### Calculated formation energy and density of crystals of space group R3m that contain oxygen

The table below lists the formation energy and density of 12 crystals of space group R3m that contain oxygen, calculated with PBE+D3(BJ) in VASP 6.6.1.

| crystal | formation energy (eV/atom) | density (g/cm³) |
|---|---|---|
| ScAlO3 | -2.96 | 3.6 |
| TaVW2O11 | -2.25 | 5.7 |
| AlGa3Ag4Se4O4 | -0.62 | 6.4 |
| ZnSiO3 | -1.68 | 4.4 |
| AlCuSeO | -0.85 | 5.2 |
| CeZrS2O2 | -2.54 | 5.0 |
| AlAuSeO | -1.08 | 8.0 |
| Sb2TeSeO | -0.39 | 6.7 |
| AlAgSeO | -1.06 | 5.7 |
| Al3GaAg4Se4O4 | -0.91 | 5.9 |
| TaMo2SbO11 | -2.03 | 4.8 |
| TaVWMoO11 | -2.23 | 5.1 |

As a general tendency, a higher formation energy goes with a higher density in this table. Against the tendency, ZnSiO3 shows a higher formation energy than TaVW2O11 (-1.68 eV/atom vs. -2.25 eV/atom), while its density is lower (4.4 g/cm³ vs. 5.7 g/cm³).

AlAuSeO and AlAgSeO have nearly the same formation energy (-1.08 eV/atom and -1.06 eV/atom) but clearly different densities (8.0 g/cm³ and 5.7 g/cm³). Along the series AlCuSeO 5.2 g/cm³, AlAgSeO 5.7 g/cm³, AlAuSeO 8.0 g/cm³, one element moves down its group and the density rises at each step. For the 6 entries that contain selenium, the mean density comes to 6.3 g/cm³. For the rest it is 4.8 g/cm³.